### Calculated effective electron mass and minimum optical phonon frequency for crystals of space group P-3m1

Below are effective electron mass and minimum optical phonon frequency for 18 crystals of space group P-3m1. Every value comes from PBE+D3(BJ) calculations done in VASP.

| crystal | electron mass (mₑ) | min. optical phonon at Γ (cm⁻¹) |
|---|---|---|
| Pd3P2S8 | 1.083 | 79.2 |
| ZrMo2O8 | 0.844 | 34.1 |
| La2SeS2 | 0.777 | -41.7 |
| Zr2Hf3S10 | 0.664 | 16.5 |
| ZrSn2S6 | 0.647 | 22.4 |
| ZrHf2S6 | 0.599 | 22.6 |
| ZrTe2O8 | 0.592 | -45.6 |
| ZrSn4S10 | 0.589 | 12.7 |
| MoTeSe | 0.544 | 31.2 |
| HfSn2S6 | 0.520 | 20.4 |
| WSeS | 0.498 | 27.9 |
| HfSnS4 | 0.451 | 24.2 |
| MgH2O2 | 0.432 | 284.3 |
| PtSn2S6 | 0.418 | 27.1 |
| Sc2Zn2S5 | 0.393 | 48.6 |
| K3BrCl2 | 0.375 | 89.7 |
| GaInS2 | 0.168 | 21.7 |
| In2SeS | 0.103 | 20.6 |

- No clear relation between effective electron mass and minimum optical phonon frequency shows up in this table.
- Those that contain oxygen, 3 in number, average a minimum optical phonon frequency of 90.9 cm⁻¹. For the other crystals the mean is 28.2 cm⁻¹.
- Looking down the minimum optical phonon frequency column, the values run from -45.6 cm⁻¹ for ZrTe2O8 to 284.3 cm⁻¹ for MgH2O2.

Negative entries in the phonon table stand for imaginary frequencies, so the structure is not stable in this form.